Using the unnamed code and PBE, I worked out the formation energy, mean nearest-neighbour distance and density of 10 crystals of four elements. The results are gathered in the table. The mean atomic mass in the table follows from the formula alone, not from any calculation.

```
crystal	formation energy (eV/atom)	mean nearest-neighbour distance (Å)	density (g/cm³)	mean atomic mass (u)
Sc2B2S5O (C2)	-1.35	1.81	2.7	28.78
Mg12In2CdAg (I4/mmm)	-0.08	3.11	3.5	46.35
Cs3Rb2Ca2As3 (Imm2)	-0.53	3.47	3.7	87.46
Li2Pd3SN8 (R-3m)	0.85	1.90	5.2	34.09
ScAlGa2N4 (Cm)	-0.71	2.08	5.6	33.43
GaB5Sb5As (Cm)	0.34	2.25	5.8	67.29
Na2LiRh3O6 (C2/m)	-1.14	2.14	5.9	38.14
TiVCo2Si2 (Pmn2_1)	-0.70	2.36	6.0	45.47
TiTa3Si6Ge2 (C2)	-0.40	2.57	8.3	75.37
TiPtRu3Si5 (P4mm)	-0.51	2.57	8.5	68.66
```

The mean atomic mass and the mean nearest-neighbour distance largely move in step: the higher the one, the larger the other, as a rule. TiTa3Si6Ge2 and Mg12In2CdAg break the pattern. With 75.37 u, TiTa3Si6Ge2 has the higher mean atomic mass (against 46.35 u for Mg12In2CdAg), while its mean nearest-neighbour distance of 2.57 Å is smaller than the 3.11 Å of Mg12In2CdAg. The mean nearest-neighbour distances range from 1.81 Å for Sc2B2S5O up to 3.47 Å for Cs3Rb2Ca2As3.